For 9 point defects in crystals that contain oxygen, we calculated the maximum atomic spin moment and maximum gap near the Fermi level with HSE06@PBE as implemented in GPAW. All structures were first relaxed with PBEsol, a method other than the one used here.

```
crystal	crystal structure	defect	max. spin moment of an atom (μB)	max. gap near the Fermi level (eV)
Y2Si2O7	P2_1/c	12.5% Zr	0.570	5.4
Si3GeO8	P-4	B-doped, cell of 24 atoms	0.271	4.6
NaLiNb2O6	R3	8.33% F	0.354	3.8
ZrHfO4	P-4m2	Zr vacancy, cell of 23 atoms	0.407	3.2
ZrSiO4	I4_1/a	12.5% N	0.271	2.9
LiNbO3	R-3	Nb interstitial, cell of 41 atoms	0.216	2.7
ZrO2	I4_1/amd	N-doped, cell of 30 atoms	0.257	2.5
SiO2	C222_1	12.5% As	0.329	2.1
Ba2MgB2O6	R-3m	25% Si	0.196	2.0
```

The maximum gap near the Fermi level mostly increases with the maximum atomic spin moment, so a larger maximum atomic spin moment usually means a larger maximum gap near the Fermi level. The Zr vacancy in ZrHfO4 and B-doped Si3GeO8 run against this tendency. The Zr vacancy in ZrHfO4 has the larger maximum atomic spin moment of the two (0.407 μB against 0.271 μB), yet its maximum gap near the Fermi level is smaller (3.2 eV against 4.6 eV). Of all crystals listed, Y2Si2O7 with 12.5% Zr has the largest maximum gap near the Fermi level (5.4 eV), while Ba2MgB2O6 with 25% Si has the smallest maximum gap near the Fermi level (2.0 eV).